# Table of mean nearest-neighbour distance and density for crystals that contain yttrium

For each of 14 crystals that contain yttrium, the table gives mean nearest-neighbour distance and density. The values come from calculations with LDA, carried out in GPAW.

```
crystal,mean nearest-neighbour distance (Å),density (g/cm³)
LaY (WC type),3.5200,6.0
Y2TlAg (Heusler),3.1351,8.6
YAu (CsCl type),3.0430,10.9
YCdAg2 (Heusler),2.9300,8.9
YInCu2 (Heusler),2.7929,8.2
YZn5 (P6/mmm),2.5875,7.4
Y6GaPbC2 (P4/mmm),2.5819,6.4
YGaSbP (Pmm2),2.5204,4.6
YCo2Ge2 (I4/mmm),2.4312,7.9
KYNb2O6 (I-42m),2.0904,5.7
YScO3 (P6_3/mmc),2.0702,4.7
Y2GaInO6 (R3),2.0628,6.2
YAl2InN4 (I-4),1.9657,5.1
YH3O3 (P6_3/m),1.1774,4.1
```

Across the table, the density ranges from 4.1 g/cm³ for YH3O3 to 10.9 g/cm³ for YAu. The table shows a tendency for the density to be higher in crystals whose mean nearest-neighbour distance is larger. The tendency does not hold in every case. Compare LaY and YInCu2: the former has the larger mean nearest-neighbour distance (3.5200 Å against 2.7929 Å), but its density is lower (6.0 g/cm³ against 8.2 g/cm³). Among the 4 crystals that contain oxygen, the density averages 5.2 g/cm³. The other crystals average 7.4 g/cm³. LDA tends to underestimate volumes slightly relative to measurement. The densities are then slightly overestimated.